Results for crystals that contain zinc: density and mean nearest-neighbour distance

Calculations with CHGNet 0.3.0 in the chgnet package give the density and mean nearest-neighbour distance for each of the 12 crystals that contain zinc in the table.

```
crystal      structure  density (g/cm³)  mean nearest-neighbour distance (Å)
ErZn         CsCl type            8.739                                 3.06
ScZn         CsCl type            4.892                                 2.90
ZnAu              Pmma           13.366                                 2.77
BaZnO2          P3_121            5.535                                 2.14
Mg2ZnO3          P-3m1            4.569                                 2.13
ZnCdO2           P-4m2            5.966                                 2.07
Zn3CdO4             Pm            5.737                                 2.02
ZnO        zinc blende            5.446                                 2.00
ScZnGaO4           R3m            4.957                                 1.99
MgZnW2O8            P2            7.028                                 1.92
Zn2SiSnO6           R3            6.059                                 1.88
Zn2As2O7          C2/m            4.763                                 1.78
```

In this table, the density and the mean nearest-neighbour distance show no clear relation to each other. The mean nearest-neighbour distance ranges from 1.78 Å for Zn2As2O7 to 3.06 Å for ErZn.